For 12 crystals that contain iodine we calculated the mean nearest-neighbour distance and formation energy with MACE-MPA-0 in MACE 0.3.16, and the table collects the results. Unlike the other columns, the mean atomic mass is fixed by the formula alone.

| crystal | structure | mean nearest-neighbour distance (Å) | formation energy (eV/atom) | mean atomic mass (u) |
|---|---|---|---|---|
| MgZnPI | Pmm2 | 2.4947 | -0.60 | 61.89 |
| SrPI | I4mm | 2.7270 | -0.79 | 81.83 |
| TlPbI3 | Cmcm | 3.3187 | -0.82 | 158.46 |
| Ca4TeCI2 | C2/m | 2.8025 | -1.07 | 69.22 |
| NaPb2IO6 | Fm-3m | 2.1389 | -1.08 | 66.03 |
| K2AgI3 | P-3m1 | 3.3521 | -1.15 | 94.46 |
| CsPbI3 | Cmcm | 3.4060 | -1.19 | 144.16 |
| CsPbI2Br | P4/mmm | 3.3577 | -1.26 | 134.76 |
| Cs4ZrSnI12 | R-3m | 3.2062 | -1.27 | 125.80 |
| Ca2IN | R-3m | 2.7091 | -1.27 | 55.27 |
| Na3I2Br | P-3m1 | 3.1674 | -1.49 | 67.11 |
| Ba2MgI2Cl4 | I4/mmm | 2.7106 | -2.13 | 77.17 |

The mean atomic mass and the mean nearest-neighbour distance mostly go up together here. Where the mean atomic mass is higher, the mean nearest-neighbour distance is usually larger too. SrPI and Na3I2Br go against the trend. SrPI has the higher mean atomic mass of the two (81.83 u versus 67.11 u), but its mean nearest-neighbour distance of 2.7270 Å is smaller than the 3.1674 Å we get for Na3I2Br. For NaPb2IO6 and Na3I2Br the mean atomic mass is almost equal, 66.03 u versus 67.11 u. The mean nearest-neighbour distance is not: 2.1389 Å versus 3.1674 Å.